**Crystals that contain gallium: minimum direct gaps**

For 13 crystals that contain gallium, the minimum direct gaps were calculated with HSE06 using the unnamed code, and the results are collected in the table below. Prior to these calculations, all structures had been relaxed using PBE. The mean atomic mass listed here requires no calculation beyond averaging the atomic masses in the formula.

| crystal | structure | mean atomic mass (u) | minimum direct gap (eV) |
|---|---|---|---|
| GaAl3N4 | P-43m | 25.8 | 4.6 |
| Sc3GaIn2N6 | C2/m | 43.2 | 1.5 |
| Al3Ga2BN6 | P3m1 | 26.3 | 4.0 |
| ScAlGa6O12 | P1 | 34.1 | 4.4 |
| GaInB2N4 | P3m1 | 32.8 | 2.0 |
| Ga4SbAsP2 | R3m | 67.2 | 0.2 |
| GaHO2 | Pnma | 25.7 | 5.1 |
| GaP | zinc blende | 50.3 | 2.5 |
| Y3GaN4 | R-3m | 49.1 | 2.4 |
| Ga5As4P | R3m | 67.9 | 1.3 |
| GaIn3N4 | P-43m | 58.8 | 0.8 |
| AlGa5As6 | R3 | 68.8 | 1.1 |
| Al2GaBiSb4 | P-4m2 | 102.5 | 0.8 |

The largest minimum direct gap in the table belongs to GaHO2 (5.1 eV). The smallest minimum direct gap belongs to Ga4SbAsP2 (0.2 eV). On balance, a higher mean atomic mass goes with a smaller minimum direct gap in this set.

GaP and Sc3GaIn2N6 illustrate an exception: the mean atomic mass of GaP (50.3 u) is higher than that of Sc3GaIn2N6 (43.2 u), but the minimum direct gap of GaP (2.5 eV) is larger than that of Sc3GaIn2N6 (1.5 eV). In the same way, although the mean atomic mass of Ga5As4P (67.9 u) is higher than that of GaIn3N4 (58.8 u), the minimum direct gap of Ga5As4P (1.3 eV) is larger than that of GaIn3N4 (0.8 eV). Averaged over the 3 crystals that contain arsenic, the minimum direct gap is 0.9 eV. For the remaining crystals the average is 2.8 eV.